Density and volume per atom of crystals that contain hafnium

The density and volume per atom given here for 10 crystals that contain hafnium were obtained by calculation, with LDA as the method and VASP 6.6.1 as the code. The mean atomic mass listed here is derived from the formula, not computed by the workflow.

| crystal | structure | density (g/cm³) | volume per atom (Å³) | mean atomic mass (u) |
|---|---|---|---|---|
| Li2HfN2 | P-3m1 | 7.8 | 9.4 | 44.1 |
| HfO2 | rutile | 9.7 | 12.1 | 70.2 |
| HfZn2 | cubic Laves | 11.2 | 15.2 | 103.1 |
| Hf2Si | I4/mcm | 12.0 | 17.7 | 128.4 |
| HfO2 | Pnma | 12.4 | 9.4 | 70.2 |
| Hf4AgPd | P4/mmm | 13.7 | 18.8 | 154.7 |
| Hf3N2 | R-3m | 14.1 | 13.3 | 112.7 |
| HfN | rock salt | 14.4 | 11.1 | 96.2 |
| HfN | CsCl type | 15.2 | 10.5 | 96.2 |
| HfTa | Cmmm | 16.0 | 18.7 | 179.7 |

For the 4 entries that contain nitrogen, the volume per atom averages 11.1 Å³, compared with 15.3 Å³ for all other entries. As a broad tendency, the crystals with a higher mean atomic mass are also the ones with a larger volume per atom, though not in every case. One exception is HfN (CsCl type) compared with HfO2 (rutile). Although the mean atomic mass of HfN (CsCl type) is higher, at 96.2 u against 70.2 u, its volume per atom of 10.5 Å³ is smaller than the 12.1 Å³ of HfO2 (rutile).